Debye temperature, band gap, Young's modulus and Poisson's ratio in a set of crystals of space group C2/m that contain sulfur

I used the unnamed code with PBEsol to calculate the Debye temperature, band gap, Young's modulus and Poisson's ratio of 8 crystals of space group C2/m that contain sulfur, and the table lists the results.

| crystal | elastic Debye temperature (K) | band gap (eV) | Young's modulus (GPa) | Poisson's ratio |
|---|---|---|---|---|
| Mg5SeS4 | 521.04 | 2.353 | 127.04 | 0.217 |
| W2S3O3 | 293.49 | 0.000 | 75.43 | 0.226 |
| V2NiS4 | 518.15 | 0.000 | 175.16 | 0.257 |
| Cs3LaLu2S6 | 240.62 | 2.042 | 65.23 | 0.257 |
| Na2In3AgS6 | 305.76 | 0.798 | 76.71 | 0.286 |
| CdSn5S6 | 255.20 | 0.000 | 67.15 | 0.311 |
| BaW2S6 | 215.01 | 0.557 | 49.06 | 0.332 |
| GaInS3 | 258.05 | 0.273 | 54.38 | 0.356 |

I find no clear connection between the Poisson's ratio and the band gap of these crystals.